Table of minimum direct gap and formation energy for crystals that contain cadmium

The table below lists the minimum direct gap and formation energy of 18 crystals that contain cadmium, calculated with PBEsol in ABINIT 10.8.3. The mean atomic mass is not a result of the calculations. It follows directly from the chemical formula.

```
crystal,mean atomic mass (u),minimum direct gap (eV),formation energy (eV/atom)
Mg2BeCdS4 (Cm),37.3,2.463,-1.09
MgGa4CdO8 (F-43m),38.8,2.360,-1.95
CaMg2CdS4 (Cm),41.2,2.560,-1.33
CdTiO3 (Pnma),41.7,2.225,-2.33
ZnCdGe2O6 (R3),41.9,2.114,-1.57
Mg5Cd3S8 (P-4),44.7,2.346,-1.13
TiCdN2 (R-3m),47.1,1.139,-0.69
MgZnCd2O4 (R3m),47.3,0.288,-1.49
In2CdO4 (spinel),58.0,1.017,-1.49
BeCdSeS (R3m),58.1,1.055,-0.59
MgCdSeS (R3m),61.9,1.295,-0.96
CdS (P3_121),72.2,0.951,-0.55
CdS (wurtzite),72.2,1.072,-0.64
ZnCdSe2 (R3m),83.9,0.618,-0.59
Cd3HgSeS3 (P3m1),89.1,0.263,-0.50
Zn3Cd4Te6Se (Cm),106.5,0.714,-0.40
Cd2TeSe (P-4m2),107.8,0.397,-0.46
Cd2TeSe (Pmn2_1),107.8,0.313,-0.46
```

A higher mean atomic mass mostly goes with a smaller minimum direct gap in this table. Compare CdS (P3_121) and MgZnCd2O4: the mean atomic mass is 72.2 u for CdS (P3_121) and 47.3 u for MgZnCd2O4, so CdS (P3_121) has the higher mean atomic mass. Its minimum direct gap, however, is larger: 0.951 eV against 0.288 eV. Another counterexample follows from the values for Cd2TeSe (P-4m2) and Cd3HgSeS3. The mean atomic mass is 107.8 u for Cd2TeSe (P-4m2) and 89.1 u for Cd3HgSeS3, and the minimum direct gap is 0.397 eV for Cd2TeSe (P-4m2) and 0.263 eV for Cd3HgSeS3, so Cd2TeSe (P-4m2) has the higher mean atomic mass but its minimum direct gap is larger.

The calculations leave open whether each of these crystals can be made. Some exist only on paper.